For 11 point defects in crystals that contain hafnium, the density of states near the Fermi level and change in volume per atom were calculated with PBE, using the unnamed code, and the results are collected in the following table.

| crystal | crystal structure | defect | DOS within 0.4 eV of the Fermi level (states/eV per atom) | change in volume (%) |
|---|---|---|---|---|
| HfTiSi2Ge2 | F222 | 8.33% Sn | 0.368 | 1.86 |
| HfN | rock salt | 3.7% S | 0.306 | 1.71 |
| HfTaC2 | R-3m | F-doped, cell of 28 atoms | 0.273 | 1.37 |
| HfWO4 | Pc | F-doped, cell of 24 atoms | 0.365 | 1.09 |
| Zr2HfTiSi4 | Pm | Na-doped, cell of 32 atoms | 0.401 | 0.54 |
| Hf3InN4 | Pm-3m | C-doped, cell of 32 atoms | 0.274 | 0.47 |
| HfMoC2 | P-3m1 | Zr-doped, cell of 36 atoms | 0.417 | 0.18 |
| ZrHfTi2W8 | P3m1 | 25% Nb | 0.586 | 0.14 |
| ZrHf | WC type | Na-doped, cell of 36 atoms | 0.999 | -0.01 |
| HfW2 | cubic Laves | Re-doped, cell of 24 atoms | 0.442 | -0.44 |
| HfTiSi2 | Pmc2_1 | V-doped, cell of 32 atoms | 0.393 | -0.63 |

The table shows a broad inverse tendency: where the change in volume per atom is larger, the density of states near the Fermi level is usually lower. HfTiSi2Ge2 with 8.33% Sn departs from this trend. Its change in volume per atom is larger than that of C-doped Hf3InN4 (1.86 % against 0.47 %), yet its density of states near the Fermi level is higher (0.368 states/eV per atom against 0.274 states/eV per atom).

Separating out the 3 crystals that contain zirconium gives a mean density of states near the Fermi level of 0.662 states/eV per atom for this group and 0.355 states/eV per atom for the others. Of the crystals listed, Na-doped ZrHf has the highest density of states near the Fermi level, at 0.999 states/eV per atom, and F-doped HfTaC2 the lowest density of states near the Fermi level, at 0.273 states/eV per atom.